Calculated maximum atomic spin moment and mean nearest-neighbour distance are given below for 8 films with (11-20) faces. All values were obtained with PBE using the unnamed code.

| crystal | crystal structure | film | max. spin moment of an atom (μB) | mean nearest-neighbour distance (Å) |
|---|---|---|---|---|
| Ni3Ir(11-20) | R-3m | 6.5 Å | 0.8 | 2.43 |
| CeZnAgAs2(11-20) | P3m1 | 6.5 Å | 1.0 | 2.62 |
| Co3Ge2(11-20) | P-6m2 | 5.9 Å | 1.1 | 2.38 |
| CoRh(11-20) | WC type | 4.0 Å | 2.0 | 2.41 |
| FeCo(11-20) | R-3m | 7.6 Å | 2.9 | 2.42 |
| FeNi4Pt2(11-20) | R-3m | 4.0 Å | 3.1 | 2.43 |
| FeCuSeO(11-20) | P3m1 | 5.2 Å | 3.3 | 2.02 |
| CaEu(11-20) | WC type | 11.7 Å | 7.1 | 3.83 |

Within this set, the maximum atomic spin moment and the mean nearest-neighbour distance vary largely independently of each other. CaEu(11-20) has the largest maximum atomic spin moment in the table, at 7.1 μB, while Ni3Ir(11-20) has the smallest, at 0.8 μB.